The table below lists the mean nearest-neighbour distance and surface energy of 9 films that contain aluminium, all calculated with r2SCAN in the unnamed code.

<table>
<tr><th>crystal</th><th>crystal structure</th><th>film</th><th>mean nearest-neighbour distance (Å)</th><th>surface energy (J/m²)</th></tr>
<tr><td>AlCo(001)</td><td>P2_13</td><td>4.6 Å</td><td>2.34</td><td>2.131</td></tr>
<tr><td>Al4C3(11-20)</td><td>R-3m</td><td>8.3 Å</td><td>1.95</td><td>2.027</td></tr>
<tr><td>NbAl5Ni2(100)</td><td>I4/mmm</td><td>7.9 Å</td><td>2.47</td><td>1.861</td></tr>
<tr><td>TaAlCu2(110)</td><td>P4/mmm</td><td>4.0 Å</td><td>2.53</td><td>1.848</td></tr>
<tr><td>Al5Ni2Cu3(010)</td><td>Cm</td><td>6.0 Å</td><td>2.42</td><td>1.693</td></tr>
<tr><td>AlCuAg(100)</td><td>I4mm</td><td>7.9 Å</td><td>2.55</td><td>1.438</td></tr>
<tr><td>CeAl3(111)</td><td>Cu3Au type</td><td>14.9 Å</td><td>2.94</td><td>1.210</td></tr>
<tr><td>Al3Cu(010)</td><td>C2/m</td><td>5.6 Å</td><td>2.59</td><td>1.069</td></tr>
<tr><td>Al3GaIn2As6(100)</td><td>C2/m</td><td>20.4 Å</td><td>2.62</td><td>0.507</td></tr>
</table>

- On the whole, crystals with a higher surface energy tend to have a smaller mean nearest-neighbour distance, although the trend is not without exceptions.
- A counterexample is AlCo(001), whose surface energy (2.131 J/m²) is higher than that of Al4C3(11-20) (2.027 J/m²) but whose mean nearest-neighbour distance (2.34 Å) is larger than the value for Al4C3(11-20) (1.95 Å).
- The surface energy is highest for AlCo(001) (2.131 J/m²) and lowest for Al3GaIn2As6(100) (0.507 J/m²).